### Net spin moments per atom computed for a set of crystals that contain iron

This table collects calculated net spin moments per atom for 8 crystals that contain iron, obtained with revPBE in SIESTA 5.4.2. The crystal structures had been relaxed beforehand with a different method, PBEsol. The mean atomic mass follows from the chemical formula alone.

| crystal | mean atomic mass (u) | net moment per atom (μB) |
|---|---|---|
| Fe3Ni (Cu3Au type) | 56.6 | 1.799 |
| FeCoNi (I4mm) | 57.8 | 1.633 |
| Fe3O4 (Fd-3m) | 33.1 | 1.285 |
| CaFeSO (P6_3mc) | 36.0 | 0.997 |
| BiFeO3 (C2/m) | 62.6 | 0.716 |
| Fe2SbAs (Amm2) | 77.1 | 0.624 |
| FeCu3 (P4/mmm) | 61.6 | 0.000 |
| FeW (Cmmm) | 119.8 | 0.000 |

A larger net spin moment per atom mostly goes with a lower mean atomic mass in this table. Fe3Ni has a larger net spin moment per atom than Fe3O4, 1.799 μB against 1.285 μB. Its mean atomic mass is nevertheless higher, 56.6 u against 33.1 u. Another exception concerns FeCoNi and CaFeSO. The net spin moment per atom of FeCoNi is larger (1.633 μB against 0.997 μB), but its mean atomic mass is higher (57.8 u against 36.0 u for CaFeSO).